## Point defects in crystals that contain aluminium: calculated maximum gap near the Fermi level and maximum atomic spin moment

Listed here are 8 point defects in crystals that contain aluminium together with their maximum gap near the Fermi level and maximum atomic spin moment, as calculated in VASP 6.6.1 at the r2SCAN+rVV10 level. Before these calculations, the structures had been relaxed using PBE.

| crystal | crystal structure | defect | max. gap near the Fermi level (eV) | max. spin moment of an atom (μB) |
|---|---|---|---|---|
| AlN | wurtzite | Pb-doped, −1.5% biaxial strain in the (0001) plane, cell of 36 atoms | 2.2 | 0.219 |
| Al5GaN6 | P31m | N vacancy (site 3 of 3), cell of 35 atoms | 2.6 | 0.201 |
| GaAlN2 | P3m1 | Ga vacancy, cell of 35 atoms | 1.8 | 0.477 |
| ScAl2Ga3N6 | Cm | Ga vacancy (site 3 of 3), cell of 35 atoms | 1.7 | 0.521 |
| Al3GaO6 | R-3 | Al vacancy (site 1 of 2), cell of 39 atoms | 4.8 | 0.296 |
| AlInO3 | Imma | 16.7% N | 1.4 | 0.582 |
| AlIn3N4 | Pm | In vacancy (site 2 of 3), cell of 31 atoms | 0.3 | 0.517 |
| NaAlO2 | R-3m | Na-on-Al antisite, +1.2% biaxial strain in the (0001) plane, cell of 28 atoms | 5.2 | 0.215 |

- The maximum gap near the Fermi level ranges from 0.3 eV for the In vacancy in AlIn3N4 to 5.2 eV for the Na-on-Al antisite in NaAlO2.
- Crystals with a larger maximum gap near the Fermi level generally have a smaller maximum atomic spin moment, though not without exception.
- The Ga vacancy in ScAl2Ga3N6 and the In vacancy in AlIn3N4 run against this trend. The maximum gap near the Fermi level of the Ga vacancy in ScAl2Ga3N6 is larger (1.7 eV versus 0.3 eV), while its maximum atomic spin moment is larger (0.521 μB versus 0.517 μB).
- Crystals that contain oxygen, of which there are 3, have a mean maximum gap near the Fermi level of 3.8 eV. The rest average 1.7 eV.